### Calculated density, volume per atom and formation energy of crystals of space group C2/c

For 18 crystals of space group C2/c, the density, volume per atom and formation energy given here were obtained from MACE-MPA-0 calculations carried out with MACE. The mean atomic mass needs no calculation of the crystal and is obtained from the formula alone.

```
crystal    density (g/cm³)  volume per atom (Å³)  mean atomic mass (u)  formation energy (eV/atom)
Cr2Cl5                 2.8                  23.5                    40                      −1.032
CaO2                   3.1                  12.9                    24                      −2.119
NaAlSi2O6              3.2                  10.5                    20                      −2.904
CsGaS2                 3.3                  33.1                    67                      −1.077
GeO2                   3.4                  17.0                    35                      −1.769
LiSbS2                 3.7                  21.5                    48                      −0.684
NaGaSi2O6              3.7                  10.9                    24                      −2.605
Al2SiO5                3.9                   8.7                    20                      −3.004
NaInSi2O6              4.0                  12.1                    29                      −2.547
BaNaCuO2               4.7                  17.9                    51                      −1.630
ScNbO4                 4.9                  11.5                    34                      −3.140
CaAg2O2                5.1                  18.9                    58                      −1.284
Ti2CrN3                5.8                   9.1                    32                      −1.333
AlGa2N3                6.2                   9.3                    35                      −0.419
Pb3Te2Se               7.9                  33.7                   159                      −0.469
Zr2HfO                 8.7                  18.0                    94                      −1.434
Ta3NbC4               12.6                  11.3                    85                      −0.618
AuPt3                 20.1                  16.2                   196                       0.048
```

The mean atomic mass and the formation energy tend to rise together: where the mean atomic mass is higher, the formation energy is mostly higher too. Zr2HfO and AlGa2N3 go against this: Zr2HfO has the higher mean atomic mass of the two (94 u against 35 u), yet its formation energy is lower (−1.434 eV/atom against −0.419 eV/atom). For the 4 crystals that contain silicon, the mean formation energy comes to −2.765 eV/atom, and for the others to −1.211 eV/atom.